**Crystals of two elements: volume per atom and density**

Calculations with PBEsol+D3 in VASP 6.6.1 gave the volume per atom and density of 8 crystals of two elements, which are listed in the table.

| crystal | volume per atom (Å³) | density (g/cm³) |
|---|---|---|
| CaCl2 (rutile) | 27.1 | 2.3 |
| Na3Bi (P6_3/mmc) | 29.3 | 3.9 |
| ZnSe (zinc blende) | 21.7 | 5.5 |
| ScGa3 (Cu3Au type) | 16.0 | 6.6 |
| NiO (rock salt) | 8.6 | 7.2 |
| NbC (rock salt) | 10.8 | 8.0 |
| TaSe2 (CdI2 type) | 20.3 | 9.2 |
| PdPt (R-3m) | 14.3 | 17.5 |

In most pairs of crystals, the one with the higher density had the smaller volume per atom. TaSe2 and NiO did not fit this. The density of TaSe2 was higher (9.2 g/cm³ against 7.2 g/cm³), but its volume per atom, 20.3 Å³, was larger than the 8.6 Å³ of NiO.

Compared with NiO, TaSe2 has more volume per atom yet a higher density. Its atoms weigh 113.0 u on average, against 37.3 u for those of NiO, and this difference accounts for the result. At the two ends of the range of density stood PdPt with 17.5 g/cm³ and CaCl2 with 2.3 g/cm³.